This table gathers calculated minimum direct gap and effective hole mass for 13 crystals that contain aluminium. The calculations were done in VASP with PBEsol. The crystal structures had been relaxed with PBE before these calculations. The mean atomic mass in the table is not a result of the calculations. It follows directly from the formula.

```
crystal,minimum direct gap (eV),hole mass (mₑ),mean atomic mass (u)
TaNbAl2Pb4O12 (I4/mmm),1.2,0.46,67.4
Al4GaAs4P (R3m),1.2,0.20,50.8
Hf2VAlO8 (I-4),1.8,2.81,46.9
LaLuAl2O6 (I-42m),3.8,1.04,46.4
Al2GaInN4 (Pm),1.5,0.54,36.8
LuAl3O6 (R3),4.8,2.41,35.2
Al3GaP4 (P-43m),1.5,0.31,34.3
ScAl2InN4 (R3m),2.4,0.68,33.7
ScAlP2 (R3m),1.8,0.57,33.5
YSc3Al2N6 (C2),1.3,0.40,30.1
Al2InBN4 (Pm),2.0,0.65,29.5
YScAl2O6 (P-3m1),4.0,1.17,28.4
Al2CS (R3m),1.7,0.47,24.5
```

As a rule of thumb for this table, the minimum direct gap is larger in crystals whose effective hole mass is larger. Hf2VAlO8 and LaLuAl2O6 go against this. Although Hf2VAlO8 has the larger effective hole mass of the two, 2.81 mₑ against 1.04 mₑ, its minimum direct gap is smaller, 1.8 eV against 3.8 eV. Hf2VAlO8 has the largest effective hole mass here, 2.81 mₑ, while Al4GaAs4P has the smallest effective hole mass, 0.20 mₑ. Averaged over the 5 crystals that contain oxygen, the effective hole mass is 1.58 mₑ. For the rest it is 0.48 mₑ.